Below are 16 crystals that contain iron. For each, Debye temperature and elastic constant C44 were computed with PET-OMat-S in UPET 0.3.1.

| crystal | structure | elastic Debye temperature (K) | C44 (GPa) |
|---|---|---|---|
| Li3Fe3PtO8 | R-3m | 448 | 24 |
| Fe2CoPd | P-6m2 | 276 | 28 |
| Zr2FeCu3 | R-3m | 315 | 56 |
| FeNi3S8 | R-3 | 506 | 64 |
| Mn6FeCu | Pm-3 | 475 | 68 |
| Ga4FeIr3 | Im-3m | 342 | 84 |
| NbZn2Fe | P4/mmm | 348 | 95 |
| MnFeNi | I4mm | 417 | 101 |
| YFeNiSi2 | I-4m2 | 532 | 104 |
| TaFeRu2 | Heusler | 363 | 105 |
| FeCoP | P-62m | 562 | 107 |
| Fe6CoNi | P4/mmm | 451 | 112 |
| Fe2Ni3Pt3 | P4mm | 357 | 120 |
| MnFeCo6 | Fm-3m | 438 | 120 |
| FeNiPtW | P4mm | 355 | 132 |
| FeNiPtMo | P4mm | 397 | 135 |

The elastic constant C44 of FeNiPtMo is the highest here, at 135 GPa. That of Li3Fe3PtO8 is the lowest, at 24 GPa. No clear link between Debye temperature and elastic constant C44 appears here.

Of the crystals, 7 contain nickel. Their mean elastic constant C44 is 110 GPa, against 76 GPa for the others. In Debye temperature, Li3Fe3PtO8 and Fe6CoNi are close, at 448 K and 451 K. In elastic constant C44 they are far apart, at 24 GPa and 112 GPa.